## Crystals that contain silver and their maximum zone-centre phonon frequency without LO shift and mean nearest-neighbour distance

The table below lists 19 crystals that contain silver with their maximum zone-centre phonon frequency without LO shift and mean nearest-neighbour distance. All values were calculated with PET-OMat-S in UPET.

```
crystal         structure  max. phonon at Γ, no LO shift (cm⁻¹)  mean nearest-neighbour distance (Å)
BaAgBi           P6_3/mmc                                114.91                               3.1891
K5AgTe3             P-62m                                134.81                               3.1804
InCu2Ag             F-43m                                163.58                               2.7455
MgAgSb       half-Heusler                                165.86                               2.8380
Cu3Ag3SnBi           Pmm2                                173.84                               2.7440
GaFe2Cu2Ag3          Pmmm                                212.49                               2.6588
CoAg2Sn            P4/nmm                                213.84                               2.7273
NbAgIrMo             Pmm2                                234.62                               2.8130
ZrAg5               F-43m                                274.59                               2.8668
LiMgAgTe2            C2/m                                281.48                               2.8980
AgBiS                Pnma                                295.05                               2.5449
Ag2As2PBr          Pmn2_1                                301.70                               2.4847
AgSbS2                R3m                                302.29                               2.5852
NiAgPI                R3m                                348.81                               2.4544
AlAgHg2S4           I-42m                                400.80                               2.3982
Al5Ni2AgRu           Pmm2                                411.28                               2.4401
Ba2LaAg3O7           Pmmm                                615.60                               2.2370
ScAgSn2O6           I-42m                                731.60                               2.1392
ScZr2AgO6           I-42m                                776.87                               2.1677
```

Crystals with a larger mean nearest-neighbour distance tend to have a lower maximum zone-centre phonon frequency without LO shift, though not in every case. Not every pair follows this. For LiMgAgTe2 the mean nearest-neighbour distance is 2.8980 Å and the maximum zone-centre phonon frequency without LO shift is 281.48 cm⁻¹. For Cu3Ag3SnBi they are 2.7440 Å and 173.84 cm⁻¹. So the larger mean nearest-neighbour distance here comes with the higher maximum zone-centre phonon frequency without LO shift. Among these crystals, BaAgBi has the largest mean nearest-neighbour distance (3.1891 Å) and ScAgSn2O6 the smallest (2.1392 Å).